# Point defects in crystals that contain strontium: distance to the site's neighbours and change in volume per atom

The table below lists the calculated distance to the site's neighbours and change in volume per atom of 12 point defects in crystals that contain strontium. All values were obtained with PBEsol in Quantum ESPRESSO 7.5.

```
crystal     crystal structure                      defect  mean distance to neighbours (Å)  change in volume (%)
Sr2TiRuO6              P4/mmm   H-doped, cell of 40 atoms                           1.8412                 -0.34
SrWO4                  I4_1/a                     12.5% N                           1.8494                  1.16
Sr2VReO6                Fm-3m                     16.7% N                           1.8536                 -0.13
Sr2PdO3                  Immm  Fe-doped, cell of 30 atoms                           1.8591                 -0.50
BaSrTi2O6                Pmm2   N-doped, cell of 30 atoms                           2.0294                  1.00
SrLi2Nb2O7               Cmcm  Cl-doped, cell of 24 atoms                           2.4808                  6.02
SrZn2P2                 P-3m1  As-doped, cell of 30 atoms                           2.5227                  0.81
SrAgAs               P6_3/mmc                      25% Cd                           2.6306                  2.00
BaSrVSbO6               F-43m  La-doped, cell of 40 atoms                           2.7546                  0.75
BaSrO2                  P-6m2  Cl-doped, cell of 36 atoms                           2.8809                  2.91
SrPd2             cubic Laves                    12.5% Ba                           3.2920                  0.72
SrPd2As2               I4/mmm   Y-doped, cell of 25 atoms                           3.2990                 -1.43
```

No consistent connection between distance to the site's neighbours and change in volume per atom can be read from these values.